All 9 films that contain yttrium in the table were run through Quantum ESPRESSO 7.5 with PBE to obtain their work function and surface energy.

| crystal | crystal structure | film | work function (eV) | surface energy (J/m²) |
|---|---|---|---|---|
| YCoC2(010) | Amm2 | 9.0 Å | 4.126 | 2.296 |
| YAl2N3(10-10) | P-3m1 | 8.1 Å | 3.925 | 2.475 |
| YTiSi(100) | P4/nmm | 8.1 Å | 3.502 | 1.580 |
| YPdGe(110) | half-Heusler | 11.4 Å | 3.453 | 0.998 |
| YCu(110) | CsCl type | 9.8 Å | 3.217 | 1.052 |
| La3Y(0001) | P6_3/mmc | 9.0 Å | 3.167 | 0.813 |
| YTe(11-20) | NiAs type | 10.6 Å | 3.052 | 0.710 |
| YAlPd(10-10) | P-62m | 6.2 Å | 2.943 | 1.335 |
| BaYAs(100) | I4/mmm | 4.5 Å | 2.525 | 0.301 |

There is a general tendency for a larger work function to come with a higher surface energy. An exception is YPdGe(110) against YAlPd(10-10). Its work function is larger (3.453 eV against 2.943 eV), yet its surface energy is lower (0.998 J/m² against 1.335 J/m²).